Calculated density of states near the Fermi level, change in volume per atom and distance to the site's neighbours of point defects in crystals that contain molybdenum

This table holds 8 point defects in crystals that contain molybdenum. Each row gives the density of states near the Fermi level, change in volume per atom and distance to the site's neighbours, calculated with r2SCAN in VASP 6.6.1.

```
crystal,crystal structure,defect,DOS within 0.4 eV of the Fermi level (states/eV per atom),change in volume (%),mean distance to neighbours (Å)
PtIrMo6,Pm-3,"Cu-doped, cell of 32 atoms",0.9,-0.59,2.73
HfMoN2,P-6m2,25% Zr,0.3,0.58,2.33
Mo5Si3,I4/mcm,10% V,0.6,-1.28,2.50
ReMoTe2S2,Imm2,"P-doped, cell of 24 atoms",0.5,-0.04,2.36
AlMo3C2N2,P-3m1,25% O,0.2,2.15,2.21
TaMoN2,Pmm2,12.5% O,0.4,1.17,2.28
Al5Mo,P6_322,"W-doped, cell of 36 atoms",0.2,-0.03,2.77
Mo3Ge,Pm-3n,25% Ga,0.5,0.02,2.76
```

The change in volume per atom and the density of states near the Fermi level tend to move in opposite directions. A larger change in volume per atom usually goes with a lower density of states near the Fermi level. An exception is TaMoN2 with 12.5% O against W-doped Al5Mo. Its change in volume per atom is larger (1.17 % against −0.03 %), yet its density of states near the Fermi level is higher (0.4 states/eV per atom against 0.2 states/eV per atom). The 3 crystals that contain nitrogen have a mean density of states near the Fermi level of 0.3 states/eV per atom. The others have a mean of 0.5 states/eV per atom.